We calculated the effective hole mass and mean nearest-neighbour distance for 17 crystals of space group C2 with r2SCAN in the unnamed plane-wave code. The results are given in the table.

| crystal | hole mass (mₑ) | mean nearest-neighbour distance (Å) |
|---|---|---|
| In2Ag2TeSe3 | 0.157 | 2.65 |
| Y2TaNbO8 | 1.818 | 1.96 |
| Mg2Cd2HgTe3Se2 | 0.308 | 2.67 |
| Na3LiNb4O12 | 3.344 | 1.97 |
| Sn4Se7S | 0.535 | 2.52 |
| SiC3O8 | 1.788 | 1.39 |
| CdSi2SnO7 | 1.752 | 1.71 |
| NaLi3H8N4 | 2.884 | 1.30 |
| Li2Ga2Se3S | 0.528 | 2.37 |
| Al2Ag2TeSe3 | 0.424 | 2.49 |
| Al4GaIn5Sb8As2 | 0.108 | 2.67 |
| TiSiO4 | 2.162 | 1.69 |
| Ga2CuAgTe2S2 | 0.251 | 2.43 |
| Ga2Cu2Te3S | 0.243 | 2.41 |
| Si2GeCO8 | 2.598 | 1.53 |
| YSc4InN6 | 0.477 | 2.26 |
| YSc4AlN6 | 0.395 | 2.20 |

For Y2TaNbO8 and SiC3O8, the effective hole mass hardly differed (1.818 mₑ against 1.788 mₑ), yet the mean nearest-neighbour distance was 1.96 Å for the first and 1.39 Å for the second. When the crystals were compared by effective hole mass and by mean nearest-neighbour distance, a larger effective hole mass was mostly matched by a smaller mean nearest-neighbour distance. This did not hold for Na3LiNb4O12 and SiC3O8. Although the effective hole mass was larger for Na3LiNb4O12 (3.344 mₑ) than for SiC3O8 (1.788 mₑ), the mean nearest-neighbour distance of Na3LiNb4O12 (1.97 Å) was larger than that of SiC3O8 (1.39 Å). We also recorded an exception for Sn4Se7S against YSc4AlN6. With effective hole mass values of 0.535 mₑ and 0.395 mₑ, Sn4Se7S was the one with the larger effective hole mass, but its mean nearest-neighbour distance (2.52 Å) was larger than that of YSc4AlN6 (2.20 Å).